Calculations with LDA in VASP 6.6.1 gave the shear modulus, bulk modulus and band gap shown here for 13 crystals of four elements.

| crystal | shear modulus (GPa) | bulk modulus (GPa) | band gap (eV) |
|---|---|---|---|
| TaNb2CN2 (Immm) | 164.56 | 344 | 0.00 |
| Sc8AlInN10 (P2/m) | 157.72 | 227 | 0.23 |
| Al2GaIn3N6 (P31m) | 77.29 | 170 | 0.90 |
| MgZrAlIr (F-43m) | 66.55 | 158 | 1.00 |
| CaNbSO2 (P4/mmm) | 57.60 | 151 | 0.00 |
| BaScO2F (P4/mmm) | 83.97 | 142 | 3.10 |
| CaMgFeH6 (F-43m) | 54.75 | 77 | 1.47 |
| ZnCdSeS (R3m) | 23.44 | 69 | 1.05 |
| YInAg2S4 (I-4) | 8.96 | 67 | 1.31 |
| Ba2TiNbS6 (P-3m1) | 15.57 | 61 | 0.00 |
| GaInAg2Te4 (I-4) | 17.61 | 52 | 0.19 |
| ZnCd2Hg3Te6 (Cm) | 15.80 | 47 | 0.00 |
| SiGeSe2S2 (C2) | 16.10 | 26 | 1.45 |

The table shows a tendency for the bulk modulus to be higher in crystals whose shear modulus is higher. The tendency does not hold in every case. Compare SiGeSe2S2 and YInAg2S4: the former has the higher shear modulus (16.10 GPa against 8.96 GPa), but its bulk modulus is lower (26 GPa against 67 GPa). Splitting the table into the 3 crystals that contain nitrogen and the rest gives a mean bulk modulus of 247 GPa for the first group and 85 GPa for the second.

As a rule, LDA gives band gaps smaller than those measured.